### Crystals that contain nickel: maximum atomic spin moment and density of states near the Fermi level

For 10 crystals that contain nickel, the maximum atomic spin moment and density of states near the Fermi level were calculated with TPSS using VASP. The results are given in the table. Prior to these calculations, the crystal structures were relaxed with PBE.

```
crystal	structure	max. spin moment of an atom (μB)	DOS within 0.2 eV of the Fermi level (states/eV per atom)
Al5Co4Ni	P4/m	0.382	0.5
Ni5Pt	P2/m	0.734	1.5
Ni2Pd	P6_3/mmc	0.834	1.8
Co2NiPt3	P-3m1	2.039	1.3
Mn5NiGeSn	Amm2	2.079	0.8
FeNi	P4/mmm	2.665	0.6
FeNi	CsCl type	2.826	1.4
Mn2Co3Ni3	P-4m2	2.984	1.3
MnFeNiPt	Pmmm	3.383	1.0
MnNi2Sn	Heusler	3.655	0.6
```

The data give no indication of a systematic dependence of the density of states near the Fermi level on the maximum atomic spin moment. The largest maximum atomic spin moment in the table is found for MnNi2Sn, with 3.655 μB. The smallest maximum atomic spin moment is that of Al5Co4Ni, with 0.382 μB. The mean maximum atomic spin moment is 3.025 μB over the 4 entries that contain manganese and 1.580 μB over all other entries.